### Ionisation energy and electron affinity of films with (11-20) faces that contain arsenic

Here we give the ionisation energy and electron affinity for 10 films with (11-20) faces that contain arsenic. These are calculated values, obtained with PBEsol in the unnamed code.

| crystal | crystal structure | film | ionisation energy (eV) | electron affinity (eV) |
|---|---|---|---|---|
| Sr2Au2AsP(11-20) | P-6m2 | 4.4 Å | 3.7 | 2.941 |
| Al3InBAs5(11-20) | R3m | 5.9 Å | 4.7 | 4.644 |
| Al3InSb3As(11-20) | R3m | 17.3 Å | 4.7 | 4.259 |
| Ga2SbAs(11-20) | R3m | 8.3 Å | 4.7 | 3.993 |
| Ga2InSb2As(11-20) | P3m1 | 6.5 Å | 4.7 | 4.634 |
| GaInSbAs(11-20) | R3m | 8.6 Å | 4.8 | 3.999 |
| MgSnAs2(11-20) | R3m | 8.6 Å | 5.1 | 4.532 |
| Ga2AsN(11-20) | P3m1 | 5.4 Å | 5.2 | 4.394 |
| Ga2In3As3P2(11-20) | R3m | 4.1 Å | 5.3 | 3.710 |
| Ga5AsP4(11-20) | R3m | 3.9 Å | 5.5 | 3.796 |

At the two ends of the electron affinity range stand Al3InBAs5(11-20), at the top with 4.644 eV, and Sr2Au2AsP(11-20), at the bottom with 2.941 eV. Knowing the electron affinity of a crystal in this set tells us little about its ionisation energy. Mean electron affinity: 3.482 eV for the 3 crystals that contain phosphorus, 4.351 eV for all others.